### Table of net spin moment per atom and formation energy for crystals of space group R-3m

This exercise uses calculated data for 8 crystals of space group R-3m. The table gives net spin moment per atom and formation energy, obtained with PBE in VASP. The mean atomic masses require no calculation. They are taken from the formulas.

```
crystal      net moment per atom (μB)  formation energy (eV/atom)  mean atomic mass (u)
Li3NbFe3O8                      0.933                      -1.756                  27.3
Ti3Cr2Al2C3                     0.005                      -0.506                  33.8
Y2Al3Fe                         0.338                      -0.418                  52.4
Y4Co9Si5                        0.000                      -0.639                  57.0
Co10As4P                        0.000                      -0.220                  61.3
LaV6Sn5                         0.000                      -0.179                  86.5
Y3In7Fe2                        0.399                      -0.130                  98.5
Ni2PdPt                         0.500                       0.000                 104.7
```

We look for a trend between the mean atomic mass and the net spin moment per atom. This table shows none. Split the table into two groups. The 3 crystals that contain iron have a mean net spin moment per atom of 0.557 μB. The others have a mean of 0.101 μB.